## The electron–phonon coupling constant, lattice parameter b and lattice parameter a of crystals of space group Immm that contain rhodium

The following table gives the calculated electron–phonon coupling constant, lattice parameter b and lattice parameter a of 6 crystals of space group Immm that contain rhodium. The calculations were carried out with r2SCAN in the unnamed plane-wave code.

<table>
<tr><th>crystal</th><th>electron–phonon coupling λ</th><th>b (Å)</th><th>a (Å)</th></tr>
<tr><td>Cu2Rh</td><td>0.273</td><td>3.63</td><td>2.5985</td></tr>
<tr><td>NiRh2</td><td>0.410</td><td>3.64</td><td>2.6723</td></tr>
<tr><td>Rh2Ru</td><td>0.420</td><td>3.79</td><td>2.6799</td></tr>
<tr><td>Rh2Ir</td><td>0.417</td><td>3.82</td><td>2.6969</td></tr>
<tr><td>PtRh2</td><td>0.464</td><td>3.84</td><td>2.7213</td></tr>
<tr><td>PdRh2</td><td>0.488</td><td>3.81</td><td>2.7250</td></tr>
</table>

The lattice parameter a ranges from 2.5985 Å for Cu2Rh to 2.7250 Å for PdRh2. Crystals with a larger electron–phonon coupling constant tend to have a larger lattice parameter a as well. An exception is provided by Rh2Ru and Rh2Ir. The electron–phonon coupling constant is larger for Rh2Ru, at 0.420 compared with 0.417, yet the lattice parameter a of Rh2Ru is smaller, at 2.6799 Å compared with 2.6969 Å. When one element is exchanged for its heavier homologue down the group, as in NiRh2 2.6723 Å, PdRh2 2.7250 Å, PtRh2 2.7213 Å, the lattice parameter a does not change in a single direction.